# Worked example: the outward shift of the neighbours and maximum shift of a host atom of zinc vacancies

Here we look at 18 zinc vacancies. Their outward shift of the neighbours and maximum shift of a host atom, as listed below, are results of calculations with PBEsol, performed in VASP.

```
crystal      crystal structure                                                                                defect  mean outward shift of neighbours (Å)  max. shift of a host atom (Å)
Mg2Zn2CdO5                 R3m                                            Zn vacancy (site 1 of 2), cell of 29 atoms                                  0.27                          0.376
ZnCuO2                    Pmma                                                          Zn vacancy, cell of 31 atoms                                  0.13                          0.366
ZnCdAsCl                   R3m                                                          Zn vacancy, cell of 27 atoms                                 -0.32                          0.320
Zn6TeSeS4                 P3m1                                            Zn vacancy (site 4 of 6), cell of 35 atoms                                 -0.26                          0.302
ZnSiO3                    C2/m                                                          Zn vacancy, cell of 29 atoms                                  0.12                          0.259
Zn2CdHgS4                 P3m1                                            Zn vacancy (site 2 of 2), cell of 31 atoms                                 -0.03                          0.254
MgZn4O5                    R3m                                            Zn vacancy (site 2 of 4), cell of 29 atoms                                  0.22                          0.247
Zn2TeSe                   P3m1                                  Zn vacancy (next to 3 Se and 1 Te), cell of 35 atoms                                 -0.11                          0.246
MgZn2Te3                 P-4m2                                            Zn vacancy (site 2 of 2), cell of 23 atoms                                 -0.19                          0.213
MgZn2O3                   P31m                                            Zn vacancy (site 2 of 2), cell of 35 atoms                                  0.18                          0.195
ZnCdTe2                  I-42d                                                          Zn vacancy, cell of 31 atoms                                 -0.19                          0.190
Zn2Sn3O8                P6_3mc                                            Zn vacancy (4-fold site), cell of 25 atoms                                  0.10                          0.138
ScTaZnRe                 F-43m                                                          Zn vacancy, cell of 31 atoms                                 -0.09                          0.131
ZnCr2O4                 spinel                                                          Zn vacancy, cell of 27 atoms                                  0.13                          0.127
Mg3Zn5Se4S4                 Pm                                            Zn vacancy (site 4 of 5), cell of 31 atoms                                 -0.01                          0.106
ZnS                     P6_3mc  Zn vacancy (site 2 of 2), +1.6% biaxial strain in the (0001) plane, cell of 31 atoms                                 -0.03                          0.096
ZnSe2                     Pa-3                                                          Zn vacancy, cell of 23 atoms                                 -0.03                          0.058
ZnAg3                 P6_3/mmc                                                          Zn vacancy, cell of 23 atoms                                 -0.01                          0.043
```

In this table, outward shift of the neighbours and maximum shift of a host atom show no clear relation to each other. The outward shift of the neighbours ranges from -0.32 Å for the Zn vacancy in ZnCdAsCl to 0.27 Å for the Zn vacancy in Mg2Zn2CdO5. Averaged over the 7 crystals that contain oxygen, the outward shift of the neighbours comes to 0.16 Å, compared with -0.12 Å for the others.